Calculated density and lattice parameter a for crystals of the NiAs type

The table lists density and lattice parameter a for 6 crystals of the NiAs type, calculated with rSCAN in VASP.

| crystal | density (g/cm³) | a (Å) |
|---|---|---|
| SiGe | 4.7 | 3.773 |
| NiSe | 7.6 | 3.652 |
| NiS | 5.8 | 3.411 |
| WN | 16.4 | 2.826 |
| ZnSe | 6.3 | 3.782 |
| NiTe | 8.5 | 3.988 |

WN has the highest density (16.4 g/cm³), SiGe the lowest (4.7 g/cm³). No clear link between the lattice parameter a and the density is visible here. The density grows steadily down the group: NiS 5.8 g/cm³, NiSe 7.6 g/cm³, NiTe 8.5 g/cm³.